# The maximum shift of a host atom, outward shift of the neighbours and defect formation energy of silicon vacancies in crystals that contain germanium

This table contains the maximum shift of a host atom, outward shift of the neighbours and defect formation energy of 13 silicon vacancies in crystals that contain germanium. All values were obtained from calculations with PBE in GPAW.

| crystal | crystal structure | defect | max. shift of a host atom (Å) | mean outward shift of neighbours (Å) | defect formation energy (eV) |
|---|---|---|---|---|---|
| Si5GeN8 | Pm | Si vacancy (site 5 of 5), cell of 27 atoms | 0.2 | 0.1 | 11.1 |
| Si5Ge3 | Cm | Si vacancy (site 4 of 5), cell of 31 atoms | 0.3 | -0.3 | 2.9 |
| Si3GeC2 | Pmm2 | Si vacancy (site 3 of 4), cell of 23 atoms | 0.4 | 0.3 | 0.2 |
| Si3Ge | P3m1 | Si vacancy (next to 1 Ge and 3 Si), −1.5% biaxial strain in the (0001) plane, cell of 35 atoms | 0.4 | -0.2 | 3.0 |
| Si7Ge3 | C2 | Si vacancy (site 3 of 4), cell of 39 atoms | 0.3 | -0.2 | 3.3 |
| Si5Ge | I-4m2 | Si vacancy (site 1 of 3), cell of 29 atoms | 0.4 | -0.2 | 3.3 |
| SiGe7 | P-42m | Si vacancy, −1.5% biaxial strain in the (001) plane, cell of 31 atoms | 0.4 | -0.3 | 2.3 |
| W2MoSi5Ge | Cm | Si vacancy (next to 1 Ge, 1 Mo, 4 Si and 4 W), cell of 26 atoms | 0.1 | 0.0 | 2.5 |
| Si10Ge12SnPb | P1 | Si vacancy (site 5 of 10), cell of 23 atoms | 0.5 | -0.3 | 2.1 |
| SnGeSiC | R3m | Si vacancy, cell of 27 atoms | 0.4 | 0.0 | 2.3 |
| Ge2SiN4 | Cc | Si vacancy, cell of 27 atoms | 0.2 | 0.1 | 9.6 |
| SiGe3O8 | P2/m | Si vacancy, cell of 47 atoms | 0.2 | 0.2 | 13.3 |
| PtRuSiGe | P2_1 | Si vacancy, cell of 31 atoms | 0.5 | -0.1 | 1.1 |

The highest defect formation energy in the table belongs to the Si vacancy in SiGe3O8, at 13.3 eV, while the lowest is that of the Si vacancy in Si3GeC2, at 0.2 eV. On the whole, the maximum shift of a host atom is smaller where the defect formation energy is higher. The tendency does not hold for the Si vacancy in Si7Ge3 and the Si vacancy in W2MoSi5Ge. The defect formation energy is 3.3 eV for the Si vacancy in Si7Ge3 and 2.5 eV for the Si vacancy in W2MoSi5Ge, but the maximum shift of a host atom of the Si vacancy in Si7Ge3, 0.3 Å, is larger than the 0.1 Å of the Si vacancy in W2MoSi5Ge. The defect energies refer to neutral defects, with atoms exchanged with the pure elements.